Calculated mean nearest-neighbour distance and band gap of single layers that contain oxygen

Listed here are 10 single layers that contain oxygen with their mean nearest-neighbour distance and band gap. The values come from calculations with PBE, run in Quantum ESPRESSO.

```
crystal	mean nearest-neighbour distance (Å)	band gap (eV)
RhO2	2.0101	0.00
CdNiO2	2.1055	0.00
CdO	2.2348	0.00
NbO2	2.0830	0.00
HfTeO2	2.1403	0.00
ZrHfSeO5	1.9445	0.68
ZrHfSeS2O3	2.0220	1.08
BaSn3O4	2.2181	1.78
IO3	1.8776	1.91
SnPb3O4	2.2096	2.38
```

Across these crystals, band gaps and mean nearest-neighbour distances vary without evident connection.